**Worked example: formation energy, lattice parameter a and density of crystals of space group R32 that contain molybdenum**

Here 7 crystals of space group R32 that contain molybdenum are set out with their formation energy, lattice parameter a and density. None of these figures is measured: each was computed with PBEsol in Quantum ESPRESSO.

```json
[
  {"crystal": "Co5Mo3", "formation energy (eV/atom)": 0.102, "a (Å)": 6.3640, "density (g/cm³)": 10.038},
  {"crystal": "W5Mo3", "formation energy (eV/atom)": 0.086, "a (Å)": 7.1020, "density (g/cm³)": 15.832},
  {"crystal": "Al2Ru3Mo3", "formation energy (eV/atom)": -0.166, "a (Å)": 6.8821, "density (g/cm³)": 9.366},
  {"crystal": "Ti3Al2Mo3", "formation energy (eV/atom)": -0.270, "a (Å)": 7.0520, "density (g/cm³)": 6.557},
  {"crystal": "Nb3Al2Mo3", "formation energy (eV/atom)": -0.227, "a (Å)": 7.1172, "density (g/cm³)": 8.117},
  {"crystal": "Al2W3Mo3", "formation energy (eV/atom)": -0.160, "a (Å)": 6.9778, "density (g/cm³)": 12.352},
  {"crystal": "Mo3P2C", "formation energy (eV/atom)": -0.406, "a (Å)": 5.3997, "density (g/cm³)": 7.815}
]
```

Looking down the lattice parameter a column, the values run from 5.3997 Å for Mo3P2C up to 7.1172 Å for Nb3Al2Mo3. In this table there is no clear relation between the lattice parameter a and the density. Although W5Mo3 and Nb3Al2Mo3 share practically the same lattice parameter a (7.1020 Å, 7.1172 Å), their densities of 15.832 g/cm³ and 8.117 g/cm³ are clearly apart. If we group together the 4 crystals that contain aluminium, their lattice parameters a average 7.0073 Å. The other crystals average 6.2886 Å.